# Computed longitudinal speed of sound, elastic constant C44 and transverse speed of sound for crystals of three elements

The longitudinal speed of sound, elastic constant C44 and transverse speed of sound reported here for 10 crystals of three elements are calculated values. They were obtained with MACE, using MACE-MPA-0.

| crystal | structure | longitudinal speed of sound (km/s) | C44 (GPa) | transverse speed of sound (km/s) |
|---|---|---|---|---|
| SnPb6Se7 | I4/mmm | 3.1 | 13 | 1.7 |
| CuPdSn2 | P-3m1 | 3.6 | 36 | 1.6 |
| ThHfPd6 | P6_3/mmc | 4.5 | 54 | 2.2 |
| Ca2OsH6 | Fm-3m | 4.9 | 40 | 2.9 |
| InCo4Ge3 | R3 | 5.0 | 57 | 2.6 |
| TaSiC2 | P-4m2 | 5.1 | 23 | 2.2 |
| WSiC2 | P-4m2 | 5.9 | 74 | 2.9 |
| VAlCo2 | Heusler | 6.2 | 115 | 2.7 |
| HfMo2N3 | P-6m2 | 7.0 | 149 | 3.8 |
| NaNbO3 | cubic perovskite | 8.4 | 68 | 4.7 |

The longitudinal speeds of sound and transverse speeds of sound in the table are broadly correlated: crystals with a higher longitudinal speed of sound mostly show a higher transverse speed of sound. Counter to this tendency, the transverse speed of sound of TaSiC2 (2.2 km/s) is lower than that of Ca2OsH6 (2.9 km/s), even though the longitudinal speed of sound of TaSiC2 is higher (5.1 km/s vs 4.9 km/s). With 8.4 km/s, NaNbO3 has the highest longitudinal speed of sound of all crystals in the table, whereas the longitudinal speed of sound of SnPb6Se7 is lowest, at 3.1 km/s.